In the following table, 16 crystals of three elements are compared by their Fermi velocity and density of states near the Fermi level, as calculated with optB88-vdW in CP2K 2026.2. For the relaxation of the structures, which was done first, PBEsol was used. The mean atomic mass is not a calculated result but follows directly from the chemical formula.

```
crystal            mean Fermi velocity (×10⁵ m/s)  DOS within 0.2 eV of the Fermi level (states/eV per atom)  mean atomic mass (u)
LiAl2Pd (Heusler)                           10.77                                                      0.222                  41.8
NiIrSi2 (Pmm2)                               5.49                                                      0.281                  76.8
ZrHfN2 (P4/mmm)                             10.09                                                      0.309                  74.4
CuAuSn2 (P-3m1)                             11.40                                                      0.319                 124.5
TaNbC2 (P4/mmm)                              8.62                                                      0.338                  74.5
LiAl2Ir (Heusler)                            7.78                                                      0.389                  63.3
LiGa2Ir (Heusler)                            8.05                                                      0.398                  84.7
ZrTaN2 (P-3m1)                               4.96                                                      0.403                  75.0
TaNbC2 (P-6m2)                               5.93                                                      0.444                  74.5
WMoC (R3m)                                   5.74                                                      0.499                  97.3
AgInTe2 (R-3m)                               6.22                                                      0.536                 119.5
TiMoC (R3m)                                  2.63                                                      0.765                  51.9
TiZnPd2 (Heusler)                            3.61                                                      0.787                  81.5
TiPd2Ir (Heusler)                            2.87                                                      0.896                 113.2
TiAgPd2 (Heusler)                            3.59                                                      0.962                  92.1
TiNbMo2 (Heusler)                            5.24                                                      1.038                  83.2
```

A higher density of states near the Fermi level tends to go with a lower Fermi velocity, although the relation is not strict. The tendency does not hold for LiGa2Ir and NiIrSi2: LiGa2Ir has the higher density of states near the Fermi level of the two, 0.398 states/eV per atom against 0.281 states/eV per atom, but its Fermi velocity, 8.05 ×10⁵ m/s, is higher than that of NiIrSi2, 5.49 ×10⁵ m/s. Among these crystals, CuAuSn2 shows the highest Fermi velocity (11.40 ×10⁵ m/s), while TiMoC shows the lowest (2.63 ×10⁵ m/s).